A comparison of crystals of three elements by Fermi velocity and mean nearest-neighbour distance

I used VASP with PBE to calculate the Fermi velocity and mean nearest-neighbour distance for 7 crystals of three elements. The table gives the values I obtained. Unlike the other columns, the mean atomic mass comes from the formula and not from the calculations.

| crystal | structure | mean Fermi velocity (×10⁵ m/s) | mean atomic mass (u) | mean nearest-neighbour distance (Å) |
|---|---|---|---|---|
| NiPtRu2 | P-6m2 | 2.9 | 114.0 | 2.5948 |
| Zn2CoAg | P4/mmm | 4.8 | 74.4 | 2.5733 |
| TiTaSi2 | P-6m2 | 6.3 | 71.2 | 2.6684 |
| InPd2Sb | P4/mmm | 6.5 | 112.4 | 2.9123 |
| Li2AlAg | Heusler | 10.3 | 37.2 | 2.7146 |
| Mg2ZnPd | Heusler | 11.1 | 55.1 | 2.7970 |
| Li2AlIn | Heusler | 11.4 | 38.9 | 2.8324 |

Of all the crystals in the table, InPd2Sb has the largest mean nearest-neighbour distance (2.9123 Å) and Zn2CoAg the smallest (2.5733 Å). When I compared the Fermi velocity with the mean nearest-neighbour distance, a higher Fermi velocity was most of the time linked to a larger mean nearest-neighbour distance. I noticed at least one case that does not fit. With 11.1 ×10⁵ m/s, the Fermi velocity of Mg2ZnPd is higher than the 6.5 ×10⁵ m/s of InPd2Sb, but the mean nearest-neighbour distance of Mg2ZnPd is smaller, at 2.7970 Å against 2.9123 Å.